## Volume per atom, formation energy and density for crystals of two elements

The table lists the volume per atom, formation energy and density of 13 crystals of two elements, calculated with TM in VASP. The mean atomic mass is not a calculated result. It follows from the formula.

| crystal | volume per atom (Å³) | formation energy (eV/atom) | mean atomic mass (u) | density (g/cm³) |
|---|---|---|---|---|
| Cd7Pd3 (Im-3m) | 20.37 | −0.121 | 110.6 | 9.0 |
| Al2Cu (I4/mcm) | 14.25 | −0.137 | 39.2 | 4.6 |
| PtIr (R-3m) | 14.55 | 0.089 | 193.7 | 22.1 |
| AlPd3 (Cu3Au type) | 14.35 | −0.583 | 86.6 | 10.0 |
| Al5Ir (I4/mcm) | 16.26 | −0.389 | 54.5 | 5.6 |
| NbTe4 (P4/mcc) | 28.63 | −0.407 | 120.7 | 7.0 |
| BP (R-3m) | 11.51 | −0.299 | 20.9 | 3.0 |
| BP (wurtzite) | 11.47 | −0.389 | 20.9 | 3.0 |
| Pd3Sn7 (Im-3m) | 21.93 | −0.383 | 115.0 | 8.7 |
| PbO2 (Pa-3) | 13.12 | −0.954 | 79.7 | 10.1 |
| NbCo2 (cubic Laves) | 12.34 | −0.150 | 70.3 | 9.5 |
| TaCo2 (cubic Laves) | 12.33 | −0.213 | 99.6 | 13.4 |
| AuSn4 (Ccce) | 24.48 | −0.160 | 134.4 | 9.1 |

Sorting by volume per atom roughly sorts by mean atomic mass too: a larger volume per atom mostly goes with a higher mean atomic mass. Al5Ir and TaCo2 break the pattern. Al5Ir has the larger volume per atom, 16.26 Å³ to 12.33 Å³, but its mean atomic mass is lower, 54.5 u to 99.6 u.